Elastic constant C33 and mean nearest-neighbour distance of crystals of space group R-3m

The table below lists the elastic constant C33 and mean nearest-neighbour distance of 17 crystals of space group R-3m, calculated with PET-MAD-S 1.6 in UPET 0.3.1.

| crystal | C33 (GPa) | mean nearest-neighbour distance (Å) |
|---|---|---|
| SiC | 497 | 1.753 |
| SiGe5N8 | 566 | 1.900 |
| Ti2N | 334 | 2.076 |
| Sr3Bi2O8 | 205 | 2.088 |
| YSc2Al2N5 | 460 | 2.173 |
| Ta4Nb3C7 | 344 | 2.229 |
| Zr2Nb3N5 | 310 | 2.234 |
| ZrHf4N5 | 345 | 2.259 |
| Zr3HfN4 | 338 | 2.276 |
| Zr2Hf2AsC3 | 335 | 2.353 |
| LiAgCl2 | 66 | 2.639 |
| BaCdCl2F2 | 41 | 2.660 |
| CaZrPd4Bi2 | 61 | 2.772 |
| MgCdSe2 | 114 | 2.772 |
| NaAgCl2 | 49 | 2.797 |
| LiSbSe2 | 62 | 2.832 |
| BaHgTe2 | 53 | 3.221 |

SiGe5N8 has the highest elastic constant C33 in the table, at 566 GPa, whereas the lowest elastic constant C33 belongs to BaCdCl2F2, at 41 GPa. If the crystals are compared in pairs, the one with the higher elastic constant C33 usually has the smaller mean nearest-neighbour distance. Compare ZrHf4N5 with Ti2N: ZrHf4N5 has the higher elastic constant C33 (345 GPa against 334 GPa) but the larger mean nearest-neighbour distance (2.259 Å against 2.076 Å).